## The maximum atomic spin moment and degree of spin polarisation near the Fermi level of crystals of space group Imm2

For 9 crystals of space group Imm2, the maximum atomic spin moment and degree of spin polarisation near the Fermi level were calculated with revTPSS using VASP 6.6.1, and the results are collected in the table below. Structural relaxation had been carried out beforehand with PBEsol, and the resulting structures were used without further change. The mean atomic mass listed in the table is not a result of the calculations but follows directly from the chemical formula.

| crystal | max. spin moment of an atom (μB) | degree of spin polarisation (%) | mean atomic mass (u) |
|---|---|---|---|
| FeCoPd | 2.80 | 72.60 | 74 |
| FeCoPt | 2.78 | 68.20 | 103 |
| CoAg3 | 1.91 | 57.48 | 96 |
| CoNiCu2 | 1.72 | 46.69 | 61 |
| K2OsBr2Cl4 | 1.45 | 99.90 | 63 |
| CoCu3 | 1.39 | 53.25 | 62 |
| BaSrRu2O6 | 1.32 | 51.58 | 52 |
| SrRu2PbO6 | 1.28 | 37.89 | 59 |
| CoRu3 | 0.75 | 1.76 | 91 |

In most cases, a higher degree of spin polarisation near the Fermi level is accompanied by a larger maximum atomic spin moment. K2OsBr2Cl4 departs from this tendency: its degree of spin polarisation near the Fermi level is higher than that of FeCoPt (99.90 % against 68.20 %), yet its maximum atomic spin moment is smaller (1.45 μB against 2.78 μB). The same irregularity appears for CoCu3 relative to CoNiCu2. Here CoCu3 has the higher degree of spin polarisation near the Fermi level of the two, with 53.25 % against 46.69 %, and yet its maximum atomic spin moment is smaller, amounting to 1.39 μB as against 1.72 μB for CoNiCu2. Of the crystals in the table, FeCoPd has the largest maximum atomic spin moment (2.80 μB) and CoRu3 the smallest (0.75 μB).